# Computed effective electron mass and band gap of crystals that contain scandium

For 11 crystals that contain scandium, the table gives the effective electron mass and band gap. These values come from calculations with LDA, carried out in SIESTA. The geometry of each crystal comes from an earlier relaxation with r2SCAN. The mean atomic mass comes straight from the formula and is not an outcome of the calculations. Calculations with LDA generally underestimate band gaps relative to measured ones. These results say nothing about whether every crystal here can be made, and some of them exist only on paper.

| crystal | structure | mean atomic mass (u) | electron mass (mₑ) | band gap (eV) |
|---|---|---|---|---|
| YScSi2O7 | C2 | 27.46 | 1.8 | 4.55 |
| ScGaO3 | R32 | 32.54 | 0.4 | 3.76 |
| Sc2TaNbO8 | P2 | 40.98 | 1.9 | 3.56 |
| ScAl3B4N8 | Pm | 17.57 | 1.3 | 2.31 |
| Sc2ZrPbO6 | R32 | 48.43 | 0.8 | 2.30 |
| ScZn4AlO7 | P6_3/mmc | 34.27 | 0.3 | 2.06 |
| Sc2AlBN4 | Pm | 22.97 | 1.2 | 1.94 |
| ScTaSn2O6 | P4/mmm | 55.93 | 0.2 | 1.54 |
| Sc3In2N5 | Immm | 43.45 | 0.3 | 0.93 |
| YSc2AlInN5 | Imm2 | 39.07 | 0.3 | 0.64 |
| ScIn3Bi2N6 | C2 | 74.28 | 0.3 | 0.45 |

The effective electron mass spans from 0.2 mₑ for ScTaSn2O6 up to 1.9 mₑ for Sc2TaNbO8. The effective electron mass and the band gap tend to move together. A larger effective electron mass usually comes with a larger band gap, but not in every case. The tendency does not always hold. For ScIn3Bi2N6 the effective electron mass is 0.3 mₑ, for ScTaSn2O6 it is 0.2 mₑ. The band gap of ScIn3Bi2N6 is 0.45 eV, which is smaller than the 1.54 eV of ScTaSn2O6.